### Effective electron mass, band gap and lattice parameter a of crystals of space group Pnma that contain fluorine

The table below lists the effective electron mass, band gap and lattice parameter a of 6 crystals of space group Pnma that contain fluorine, calculated with PBEsol in GPAW. Band gaps from PBEsol tended to fall short of measured gaps.

<table>
<tr><th>crystal</th><th>electron mass (mₑ)</th><th>band gap (eV)</th><th>a (Å)</th></tr>
<tr><td>BiF3</td><td>1.2</td><td>4.99</td><td>6.7782</td></tr>
<tr><td>PbF2</td><td>0.9</td><td>4.15</td><td>6.3941</td></tr>
<tr><td>BaF2</td><td>0.6</td><td>7.01</td><td>6.6648</td></tr>
<tr><td>CaF2</td><td>0.5</td><td>7.69</td><td>5.9084</td></tr>
<tr><td>NaZnF3</td><td>0.5</td><td>3.69</td><td>5.5999</td></tr>
<tr><td>SrF2</td><td>0.5</td><td>7.15</td><td>6.2566</td></tr>
</table>

A larger lattice parameter a mostly went together with a larger effective electron mass. BaF2 and PbF2 went against this trend. BaF2 had the larger lattice parameter a of the two (6.6648 Å against 6.3941 Å), yet its effective electron mass was smaller: 0.6 mₑ against 0.9 mₑ.